Calculations with CHGNet 0.3.0 in the chgnet package yield the volume per atom, density and minimum optical phonon frequency of 11 elemental crystals, which the table collects.

| crystal | structure | volume per atom (Å³) | density (g/cm³) | min. optical phonon at Γ (cm⁻¹) |
|---|---|---|---|---|
| Lu | hcp | 29.85 | 9.732 | 42.10 |
| Ge | P6_3/mmc | 23.87 | 5.053 | 21.22 |
| Mg | P6_3/mmc | 22.93 | 1.760 | 59.56 |
| Hf | hcp | 22.38 | 13.246 | 35.05 |
| Hf | P6/mmm | 22.13 | 13.394 | −44.24 |
| Si | P6_3/mmc | 20.34 | 2.293 | 148.25 |
| Al | P6_3/mmc | 16.59 | 2.701 | 53.05 |
| Ir | Fd-3m | 15.66 | 20.380 | −92.48 |
| Cu | Fd-3m | 12.45 | 8.474 | −101.16 |
| Co | Fd-3m | 11.42 | 8.572 | −171.70 |
| B | R-3m | 7.31 | 2.456 | 88.30 |

- The density and the minimum optical phonon frequency mostly move in opposite directions: crystals with a higher density usually show a lower minimum optical phonon frequency.
- Hf (hcp) and Cu depart from this pattern. The density is higher for Hf (hcp) (13.246 g/cm³) than for Cu (8.474 g/cm³), yet the minimum optical phonon frequency of Hf (hcp), at 35.05 cm⁻¹, is higher than the −101.16 cm⁻¹ found for Cu.
- With 148.25 cm⁻¹, Si has the highest minimum optical phonon frequency of all, while the minimum optical phonon frequency of Co, −171.70 cm⁻¹, is the lowest in the table.

A negative frequency in the table should be read as an imaginary one. It signals that this form of the structure is not stable.